Calculated formation energy and volume per atom of 18 crystals of three elements. Method SevenNet-l3i5, program SevenNet 0.13.0.

| crystal | structure | formation energy (eV/atom) | volume per atom (Å³) |
|---|---|---|---|
| TaBO4 | I4_1/amd | -2.6781 | 9.07 |
| Ba2SiO4 | I4/mmm | -2.6172 | 14.53 |
| NaTi2O3 | P-3m1 | -2.4546 | 10.40 |
| Sr5CdO6 | Pmmm | -2.4430 | 16.95 |
| HfSnO4 | R-3m | -2.4124 | 11.17 |
| HfTiN2 | Pmmn | -1.7625 | 10.74 |
| Hf4C3N | Pm-3m | -1.2539 | 12.31 |
| TaNb2N3 | P-6m2 | -1.0895 | 10.90 |
| CeAuSn | P6_3mc | -0.7220 | 25.43 |
| TaAsP | P2/m | -0.5426 | 17.21 |
| Ga3PN2 | P6_3mc | -0.1966 | 14.41 |
| Na6ZnSn2 | C2/m | -0.1855 | 29.06 |
| MnNi2Pt | Pmmm | -0.0913 | 12.52 |
| TaSbSe5 | Cmcm | -0.0392 | 44.16 |
| InFeCo2 | Heusler | 0.0190 | 13.37 |
| Co6NiPd | Pmn2_1 | 0.0282 | 11.54 |
| CoNi2Cu | P2/m | 0.0473 | 11.13 |
| ZnCdH4 | Cmmm | 0.2874 | 10.21 |

Formation energy and volume per atom show no clear relation in this table. The largest volume per atom belongs to TaSbSe5 at 44.16 Å³, the smallest volume per atom to TaBO4 at 9.07 Å³.